**Table of Young's modulus, mean nearest-neighbour distance and elastic constant C11 for crystals that contain iron**

The table lists Young's modulus, mean nearest-neighbour distance and elastic constant C11 for 7 crystals that contain iron, calculated with LDA in GPAW. The mean atomic mass follows directly from each formula and is not an output of the calculations.

| crystal | structure | Young's modulus (GPa) | mean atomic mass (u) | mean nearest-neighbour distance (Å) | C11 (GPa) |
|---|---|---|---|---|---|
| MnFe2 | CdI2 type | 469 | 56 | 2.3946 | 634 |
| TaFeSb | half-Heusler | 260 | 120 | 2.5256 | 376 |
| FeNi3 | Cu3Au type | 303 | 58 | 2.4387 | 348 |
| AlFe | CsCl type | 296 | 41 | 2.4427 | 303 |
| Fe2CoGe | F-43m | 227 | 61 | 2.4149 | 299 |
| FeRh | CsCl type | 209 | 79 | 2.5422 | 271 |
| Cs2NaFeF6 | Fm-3m | 68 | 46 | 2.1899 | 85 |

A higher Young's modulus generally goes with a higher elastic constant C11 here, though not in every case. The tendency fails for FeNi3 compared with TaFeSb. Its Young's modulus is higher (303 GPa against 260 GPa), but its elastic constant C11 is lower (348 GPa against 376 GPa). MnFe2 has the highest elastic constant C11 in the table (634 GPa), and Cs2NaFeF6 has the lowest elastic constant C11 (85 GPa).